I ran MACE-MPA-0 calculations in MACE for 11 crystals of space group P-6m2 that contain nitrogen, and the table gives their minimum optical phonon frequency, elastic constant C12, Young's modulus and maximum zone-centre phonon frequency without LO shift.

| crystal | min. optical phonon at Γ (cm⁻¹) | C12 (GPa) | Young's modulus (GPa) | max. phonon at Γ, no LO shift (cm⁻¹) |
|---|---|---|---|---|
| ZrHf7N8 | 46 | 159.7 | 375.37 | 587 |
| Ti4CrAlN2 | 85 | 112.3 | 230.70 | 504 |
| ScHf4AlN2 | 43 | 71.6 | 196.13 | 420 |
| TaCrMo2N4 | 93 | 246.9 | 415.29 | 553 |
| ScTi4AlN2 | 60 | 73.5 | 158.76 | 508 |
| NbCrMo2N4 | 96 | 259.4 | 456.64 | 583 |
| Ta2NbN3 | 104 | 282.0 | 450.27 | 549 |
| Zr3MoN4 | 70 | 145.6 | 309.65 | 551 |
| TaNb3N4 | 104 | 214.2 | 464.16 | 624 |
| Zr2TaNbN4 | 98 | 185.1 | 395.11 | 623 |
| VCrMo2N4 | 106 | 270.8 | 474.05 | 562 |

Of the crystals in the table, Ta2NbN3 has the highest elastic constant C12, at 282.0 GPa, and ScHf4AlN2 has the lowest elastic constant C12, at 71.6 GPa. Where the elastic constant C12 is higher, the Young's modulus is mostly higher too. An exception to this is Ta2NbN3. Its elastic constant C12 (282.0 GPa) is higher than that of TaNb3N4 (214.2 GPa), yet its Young's modulus (450.27 GPa) is lower than the 464.16 GPa of TaNb3N4. Along VCrMo2N4 270.8 GPa, NbCrMo2N4 259.4 GPa, TaCrMo2N4 246.9 GPa, where one element moves down its group, the elastic constant C12 falls step by step.